Computed net spin moment per atom, degree of spin polarisation near the Fermi level and formation energy for a set of crystals that contain iron

In what follows, 9 crystals that contain iron are compared by their net spin moment per atom, degree of spin polarisation near the Fermi level and formation energy, all calculated with PBEsol in VASP 6.6.1.

| crystal | structure | net moment per atom (μB) | degree of spin polarisation (%) | formation energy (eV/atom) |
|---|---|---|---|---|
| SrSc2FeO6 | R-3 | 0.2 | 100 | −2.66 |
| Fe3NiPt2 | P4/mmm | 1.7 | 68 | −0.02 |
| GaFe2N | P2_1 | 0.5 | 55 | −0.03 |
| Fe3Ni3Pt2 | P-4m2 | 1.4 | 53 | −0.13 |
| AlFeAs2S6 | R3m | 0.3 | 47 | −0.23 |
| MnFe4 | I4/mmm | 1.9 | 44 | 0.03 |
| AlFe2BiO6 | C2/m | 0.4 | 23 | −1.33 |
| FePd2Pt | Heusler | 1.0 | 21 | 0.04 |
| Al5FeCu4 | C2/m | 0.1 | 18 | −0.22 |

The net spin moment per atom ranges from 0.1 μB for Al5FeCu4 to 1.9 μB for MnFe4. Where the net spin moment per atom is larger, the formation energy is usually higher too. An exception appears with Fe3NiPt2 and FePd2Pt. Although Fe3NiPt2 has the larger net spin moment per atom (1.7 μB against 1.0 μB), its formation energy of −0.02 eV/atom is lower than the 0.04 eV/atom of FePd2Pt. On average, the net spin moment per atom is 0.3 μB for the 3 crystals that contain aluminium, against 1.1 μB for the rest.

As with any calculations of this type, they do not establish that all of these crystals can be made, and some exist only on paper.